## Point defects in crystals that contain aluminium: calculated distance to the site's neighbours and density of states near the Fermi level

I ran PBE calculations in VASP 6.6.1 for 16 point defects in crystals that contain aluminium and collected their distance to the site's neighbours and density of states near the Fermi level in the table below.

```json
[
  {"crystal": "Al4CuPt", "crystal structure": "Cmme", "defect": "Fe-doped, cell of 36 atoms", "mean distance to neighbours (Å)": 2.9844, "DOS within 0.4 eV of the Fermi level (states/eV per atom)": 0.43},
  {"crystal": "ZrTiAl2Sb2", "crystal structure": "F222", "defect": "12.5% As", "mean distance to neighbours (Å)": 3.1318, "DOS within 0.4 eV of the Fermi level (states/eV per atom)": 0.47},
  {"crystal": "Hf2Al3Pd", "crystal structure": "R-3m", "defect": "Co-doped, cell of 24 atoms", "mean distance to neighbours (Å)": 2.5379, "DOS within 0.4 eV of the Fermi level (states/eV per atom)": 0.80},
  {"crystal": "BaZrAl4Ge4", "crystal structure": "P2/m", "defect": "25% In", "mean distance to neighbours (Å)": 2.7332, "DOS within 0.4 eV of the Fermi level (states/eV per atom)": 0.43},
  {"crystal": "HfTaAlC", "crystal structure": "P-3m1", "defect": "In-doped, cell of 32 atoms", "mean distance to neighbours (Å)": 3.0932, "DOS within 0.4 eV of the Fermi level (states/eV per atom)": 0.33},
  {"crystal": "Al3Cu2", "crystal structure": "R-3m", "defect": "12.5% Au", "mean distance to neighbours (Å)": 2.7662, "DOS within 0.4 eV of the Fermi level (states/eV per atom)": 0.32},
  {"crystal": "ScAlAs2", "crystal structure": "R-3m", "defect": "Sn-doped, cell of 28 atoms", "mean distance to neighbours (Å)": 2.8366, "DOS within 0.4 eV of the Fermi level (states/eV per atom)": 0.29},
  {"crystal": "TaNbAl6", "crystal structure": "C2/m", "defect": "2.78% Ge", "mean distance to neighbours (Å)": 2.8387, "DOS within 0.4 eV of the Fermi level (states/eV per atom)": 0.19},
  {"crystal": "HfAl3", "crystal structure": "I4/mmm", "defect": "In-doped, cell of 36 atoms", "mean distance to neighbours (Å)": 2.9682, "DOS within 0.4 eV of the Fermi level (states/eV per atom)": 0.34},
  {"crystal": "Al3Ir", "crystal structure": "P6_3/mmc", "defect": "4.17% Zn", "mean distance to neighbours (Å)": 2.5449, "DOS within 0.4 eV of the Fermi level (states/eV per atom)": 0.20},
  {"crystal": "ZnAl2", "crystal structure": "P-3m1", "defect": "5.56% Ga, −3% biaxial strain in the (0001) plane", "mean distance to neighbours (Å)": 2.8197, "DOS within 0.4 eV of the Fermi level (states/eV per atom)": 0.32},
  {"crystal": "Mn2AlB2", "crystal structure": "Cmmm", "defect": "C-doped, cell of 25 atoms", "mean distance to neighbours (Å)": 1.6819, "DOS within 0.4 eV of the Fermi level (states/eV per atom)": 0.60},
  {"crystal": "AlCuSnO4", "crystal structure": "Imma", "defect": "12.5% N", "mean distance to neighbours (Å)": 1.8920, "DOS within 0.4 eV of the Fermi level (states/eV per atom)": 0.22},
  {"crystal": "Al3Ni", "crystal structure": "R-3m", "defect": "16.7% Cd", "mean distance to neighbours (Å)": 2.7616, "DOS within 0.4 eV of the Fermi level (states/eV per atom)": 0.44},
  {"crystal": "AlPt3", "crystal structure": "Cu3Au type", "defect": "Fe-doped, cell of 32 atoms", "mean distance to neighbours (Å)": 2.7627, "DOS within 0.4 eV of the Fermi level (states/eV per atom)": 0.64},
  {"crystal": "TaAlSiC", "crystal structure": "R3m", "defect": "Ga-doped, cell of 28 atoms", "mean distance to neighbours (Å)": 2.9145, "DOS within 0.4 eV of the Fermi level (states/eV per atom)": 0.28}
]
```

I find the largest distance to the site's neighbours for ZrTiAl2Sb2 with 12.5% As, 3.1318 Å, and the smallest distance to the site's neighbours for C-doped Mn2AlB2, 1.6819 Å. There is no consistent pattern linking distance to the site's neighbours to density of states near the Fermi level among these entries. I compared Al3Cu2 with 12.5% Au and Fe-doped AlPt3: the distance to the site's neighbours is 2.7662 Å for Al3Cu2 with 12.5% Au and 2.7627 Å for Fe-doped AlPt3, nearly equal, while the density of states near the Fermi level is 0.32 states/eV per atom for Al3Cu2 with 12.5% Au and 0.64 states/eV per atom for Fe-doped AlPt3.